**Calculated effective electron mass and minimum direct gap of crystals of space group I-4**

The following table contains calculated values of the effective electron mass and minimum direct gap for 7 crystals of space group I-4. The calculations were carried out in GPAW with PBE. The geometries were taken from an earlier relaxation with r2SCAN. Unlike the other columns, the mean atomic mass was not calculated but derived from the formula.

| crystal | electron mass (mₑ) | mean atomic mass (u) | minimum direct gap (eV) |
|---|---|---|---|
| BPO4 | 0.58 | 17.63 | 7.8 |
| SiGeO4 | 0.55 | 27.45 | 5.0 |
| SnSiO4 | 0.60 | 35.13 | 3.6 |
| Be4HgTe5 | 1.08 | 87.46 | 2.3 |
| Mg4HgTe5 | 0.16 | 93.58 | 1.6 |
| Zn4HgTe5 | 0.06 | 110.01 | 0.8 |
| Cd4HgTe5 | 0.04 | 128.82 | 0.4 |

Without exception, the ranking of the crystals by mean atomic mass is the reverse of their ranking by minimum direct gap.